## Table of elastic constant C11, bulk modulus, lattice parameter a and density for crystals with the rock-salt structure

Below are elastic constant C11, bulk modulus, lattice parameter a and density of 8 crystals with the rock-salt structure. All values were calculated with MS2 using GPAW.

```json
[
  {"crystal": "PbTe", "C11 (GPa)": 125.2, "bulk modulus (GPa)": 43.7, "a (Å)": 6.43, "density (g/cm³)": 8.348},
  {"crystal": "PbSe", "C11 (GPa)": 134.7, "bulk modulus (GPa)": 52.5, "a (Å)": 6.12, "density (g/cm³)": 8.283},
  {"crystal": "PbS", "C11 (GPa)": 144.7, "bulk modulus (GPa)": 59.4, "a (Å)": 5.94, "density (g/cm³)": 7.593},
  {"crystal": "CeS", "C11 (GPa)": 256.2, "bulk modulus (GPa)": 94.8, "a (Å)": 5.65, "density (g/cm³)": 6.356},
  {"crystal": "GeS", "C11 (GPa)": 191.8, "bulk modulus (GPa)": 70.4, "a (Å)": 5.38, "density (g/cm³)": 4.466},
  {"crystal": "NbC", "C11 (GPa)": 718.3, "bulk modulus (GPa)": 318.9, "a (Å)": 4.46, "density (g/cm³)": 7.838},
  {"crystal": "MgO", "C11 (GPa)": 308.5, "bulk modulus (GPa)": 165.2, "a (Å)": 4.21, "density (g/cm³)": 3.583},
  {"crystal": "NiO", "C11 (GPa)": 383.9, "bulk modulus (GPa)": 215.4, "a (Å)": 4.19, "density (g/cm³)": 6.751}
]
```

No entry changes place when the table is sorted by bulk modulus instead of by elastic constant C11.